The following table gives calculated minimum optical phonon frequency, elastic constant C44 and elastic constant C33 for 11 crystals of space group P-3m1. The calculations used r2SCAN as implemented in the unnamed code.

| crystal | min. optical phonon at Γ (cm⁻¹) | C44 (GPa) | C33 (GPa) |
|---|---|---|---|
| Mg3Bi2 | 57.0 | 14.0 | 77.8 |
| Pb3SeS2 | 32.2 | 46.0 | 81.7 |
| Mg3Sb2 | 77.6 | 15.8 | 86.2 |
| Mg3As2 | 112.8 | 26.9 | 101.8 |
| Mg3P2 | 148.2 | 32.5 | 111.1 |
| AgPdSn2 | 84.8 | 43.1 | 135.5 |
| Gd2O3 | 103.7 | 79.7 | 171.2 |
| AlCu2Ag | 68.9 | 43.3 | 230.0 |
| AlGa2InO6 | 101.5 | 107.8 | 332.3 |
| Nb4Ru2CN | 43.0 | 56.2 | 457.3 |
| Hf2TiCN2 | 116.3 | 197.9 | 497.8 |

Where the elastic constant C33 is higher, the elastic constant C44 is usually higher too. Mg3P2 has a higher elastic constant C33 than Pb3SeS2 (111.1 GPa against 81.7 GPa), yet its elastic constant C44 is lower, at 32.5 GPa against 46.0 GPa.